For 7 sulfur vacancies, the outward shift of the neighbours and defect formation energy were calculated with PET-OMat-S using UPET 0.3.1, and the results are given below.

| crystal | crystal structure | defect | mean outward shift of neighbours (Å) | defect formation energy (eV) |
|---|---|---|---|---|
| Cd4Se3S | P3m1 | S vacancy, cell of 31 atoms | -0.177 | 2.62 |
| CdHgS2 | Cm | S vacancy (site 1 of 6), cell of 35 atoms | -0.101 | 1.65 |
| SnPbSeS | R3m | S vacancy, cell of 27 atoms | -0.048 | 1.91 |
| Ga4In2SeS5 | – | S vacancy (site 1 of 5), sheet, cell of 35 atoms | -0.145 | 2.86 |
| CaSO4 | P6_222 | S vacancy, cell of 35 atoms | -0.266 | 8.86 |
| Ga2SeS | – | S vacancy, sheet, cell of 35 atoms | -0.184 | 2.82 |
| ReMoS4 | – | S vacancy (next to 1 Mo and 2 Re), sheet, cell of 35 atoms | 0.071 | 1.14 |

The calculated outward shift of the neighbours was largest for the S vacancy in ReMoS4 (0.071 Å) and smallest for the S vacancy in CaSO4 (-0.266 Å). A larger outward shift of the neighbours generally went together with a lower defect formation energy. One exception was the S vacancy in SnPbSeS: its outward shift of the neighbours was larger than that of the S vacancy in CdHgS2 (-0.048 Å against -0.101 Å), yet its defect formation energy was higher (1.91 eV against 1.65 eV). The pure elements served as the reservoir for exchanged atoms, and the defects were neutral.